## Computed maximum shift of a host atom, outward shift of the neighbours, defect formation energy and maximum gap near the Fermi level of point defects in crystals that contain germanium

Calculations with PBEsol in GPAW provided the maximum shift of a host atom, outward shift of the neighbours, defect formation energy and maximum gap near the Fermi level of the 10 point defects in crystals that contain germanium collected in the following table.

| crystal | crystal structure | defect | max. shift of a host atom (Å) | mean outward shift of neighbours (Å) | defect formation energy (eV) | max. gap near the Fermi level (eV) |
|---|---|---|---|---|---|---|
| Si3Ge | R3m | Si-on-Ge antisite (site 1 of 2), cell of 32 atoms | 0.04 | 0.0 | 0.027 | 0.43 |
| SiGe2Sn | I-42d | Si-on-Ge antisite, −3% biaxial strain in the (001) plane, cell of 32 atoms | 0.04 | 0.0 | 0.047 | 0.24 |
| SiGe3 | R3m | Si-on-Ge antisite (next to 3 Ge and 1 Si), cell of 28 atoms | 0.04 | 0.0 | −0.052 | 0.30 |
| Si5Ge2 | Cm | Ge-on-Si antisite (site 9 of 10), cell of 28 atoms | 0.04 | 0.0 | −0.032 | 0.40 |
| Si5GeN8 | R-3m | Ge-on-Si antisite (4-fold site), cell of 28 atoms | 0.08 | 0.1 | 2.029 | 2.46 |
| SiGe5N8 | Pm | N vacancy (site 6 of 8), cell of 27 atoms | 0.15 | −0.1 | 2.477 | 1.08 |
| ZnGeP2 | I-42d | Zn vacancy, cell of 31 atoms | 0.22 | −0.2 | 2.898 | 1.01 |
| Si3Ge3N8 | P31c | Si vacancy, cell of 27 atoms | 0.31 | 0.1 | 11.855 | 2.35 |
| Mg2SiGeN4 | Pc | Ge-on-Mg antisite (site 2 of 2), cell of 32 atoms | 0.46 | 0.1 | 4.121 | 1.64 |
| Si7Ge | P3m1 | Si vacancy (site 3 of 7), cell of 31 atoms | 0.67 | 0.4 | 2.533 | 0.43 |

As a rule, though with some deviations, the crystals whose maximum shift of a host atom is larger are also those whose defect formation energy is higher. A counterexample is provided by the Si vacancy in Si7Ge and the Si vacancy in Si3Ge3N8. With a maximum shift of a host atom of 0.67 Å, the Si vacancy in Si7Ge exceeds the 0.31 Å of the Si vacancy in Si3Ge3N8 in this respect, yet its defect formation energy is lower: 2.533 eV, as opposed to 11.855 eV for the Si vacancy in Si3Ge3N8.

Energies are given for neutral defects, with the pure elements serving as the reference for atoms added or removed.